**A table of calculated band gaps for crystals that contain tellurium**

Using VASP and B3LYP, we determined the band gaps of 14 crystals that contain tellurium. The table summarizes these results. Structural relaxation had been performed beforehand with PBE. Values of the mean atomic mass were taken from the formula of each crystal rather than from the calculations.

| crystal | structure | mean atomic mass (u) | band gap (eV) |
|---|---|---|---|
| NbTe4 | P4/mcc | 120.7 | 0.00 |
| TaTe4 | P4/mcc | 138.3 | 0.00 |
| NaAuTe | P6_3/mmc | 115.9 | 0.58 |
| HgZnTe2 | P-4m2 | 130.3 | 1.06 |
| Cd3TeSeS | P3m1 | 96.0 | 1.09 |
| Cd2TeSe | R3m | 107.8 | 1.23 |
| Sc2GeTe4 | Cccm | 96.1 | 1.43 |
| Cd3Te2S | I-4m2 | 104.1 | 1.57 |
| Zn2TeSe | P3m1 | 84.3 | 1.68 |
| CdTe | zinc blende | 120.0 | 1.71 |
| CeTeO | half-Heusler | 94.6 | 1.79 |
| Lu3CuTe2S3 | P-62m | 104.4 | 2.69 |
| Mg3Te2S | I-4m2 | 60.0 | 3.33 |
| SnTe2O6 | Pa-3 | 52.2 | 5.26 |

A higher mean atomic mass was, as a rule, accompanied by a smaller band gap. The comparison of CdTe with Cd3TeSeS ran counter to this: a mean atomic mass of 120.0 u against 96.0 u came with a band gap of 1.71 eV against 1.09 eV, so the band gap of CdTe was larger. Lu3CuTe2S3 and Zn2TeSe formed a further exception: the mean atomic mass of Lu3CuTe2S3 was higher (104.4 u against 84.3 u), whereas its band gap was larger (2.69 eV against 1.68 eV).